The table lists the mean nearest-neighbour distance and formation energy of 19 crystals of three elements, calculated with r2SCAN in VASP. Unlike the other columns, the mean atomic mass derives from the formula rather than from the calculations.

```
crystal           mean nearest-neighbour distance (Å)  formation energy (eV/atom)  mean atomic mass (u)
Ni4CuSn5 (P4/m)                                  2.69                        0.16                 89.19
Si14GePb (P-42m)                                 2.38                        0.10                 42.06
LiIn2Ge (F-43m)                                  3.06                        0.01                 77.30
In2BiSb (P-4m2)                                  2.87                       -0.16                140.09
FeNi2Pt (Pm)                                     2.56                       -0.20                 92.08
In2SnTe (I-42d)                                  2.84                       -0.24                118.99
Al5CuIr (Cm)                                     2.57                       -0.36                 55.81
AlIn2As3 (I-4m2)                                 2.56                       -0.46                 80.23
CoIr2Si6 (Immm)                                  2.34                       -0.49                 67.99
CdPbSe2 (P4/mmm)                                 2.97                       -0.60                119.39
MgHgTe2 (I-42d)                                  2.81                       -0.61                120.02
TiNb3N2 (Imm2)                                   2.10                       -1.07                 59.10
HfZnN2 (R-3m)                                    2.21                       -1.15                 67.97
ZrTi3S8 (C222)                                   2.41                       -1.42                 40.94
VCdO3 (Cmcm)                                     1.87                       -2.12                 42.27
TiBiO3 (R-3c)                                    2.10                       -2.21                 60.97
Hf5NO4 (R-3m)                                    2.27                       -2.23                 97.05
LiV2O5 (Pnma)                                    1.73                       -2.63                 23.60
Zr3TiO8 (Pmm2)                                   2.00                       -3.62                 37.46
```

The mean nearest-neighbour distance ranges from 1.73 Å for LiV2O5 to 3.06 Å for LiIn2Ge. Where the formation energy is higher, the mean nearest-neighbour distance is usually larger too. One departure from the trend concerns Si14GePb and CdPbSe2. The formation energy is 0.10 eV/atom for Si14GePb and -0.60 eV/atom for CdPbSe2, while the mean nearest-neighbour distance is 2.38 Å and 2.97 Å respectively, so the mean nearest-neighbour distance of Si14GePb is smaller.